### Densities of states near the Fermi level of crystals of space group I4/mmm

The 14 crystals of space group I4/mmm in this table are compared by densities of states near the Fermi level. The calculations used LDA and were run in CP2K. The structures used here come from an earlier relaxation with PBEsol. The mean atomic mass is obtained from the formula alone and is not an outcome of the calculations.

| crystal | mean atomic mass (u) | DOS within 0.2 eV of the Fermi level (states/eV per atom) |
|---|---|---|
| ZrFe2Sn2 | 88.1 | 0.71 |
| ScGa2Ni2 | 60.4 | 0.71 |
| TiH2 | 16.6 | 0.39 |
| YMg2PO2 | 33.4 | 0.02 |
| FeNi3 | 58.0 | 0.98 |
| ScNi2Ge2 | 61.5 | 0.77 |
| Al3InAs4 | 61.9 | 0.49 |
| Al3Cu2 | 41.6 | 0.33 |
| ZrFe2Si2 | 51.8 | 0.81 |
| CaMn2Ge2 | 59.0 | 0.55 |
| ScNi2Si2 | 43.7 | 0.70 |
| TlNi2S2 | 77.2 | 0.87 |
| Mg2InPO2 | 37.7 | 0.13 |
| ZrFe2Ge2 | 69.6 | 1.06 |

Sorted by density of states near the Fermi level, the crystals fall roughly into the same order by mean atomic mass. A higher density of states near the Fermi level usually comes with a higher mean atomic mass. ZrFe2Si2 and Al3InAs4 run against this tendency. Although the density of states near the Fermi level of ZrFe2Si2 is higher, 0.81 states/eV per atom as against 0.49 states/eV per atom, its mean atomic mass (51.8 u) is lower than that of Al3InAs4 (61.9 u). The density of states near the Fermi level hardly differs between ZrFe2Sn2 and ScNi2Si2, 0.71 states/eV per atom against 0.70 states/eV per atom, whereas the mean atomic mass differs clearly, 88.1 u against 43.7 u. The members of the series ZrFe2Si2 0.81 states/eV per atom, ZrFe2Ge2 1.06 states/eV per atom, ZrFe2Sn2 0.71 states/eV per atom differ in a single element, taken from successive periods of one group. Their densities of states near the Fermi level go up at some steps and down at others. Of the crystals in the table, 4 contain iron. Their mean density of states near the Fermi level is 0.89 states/eV per atom, against 0.50 states/eV per atom for the remaining crystals.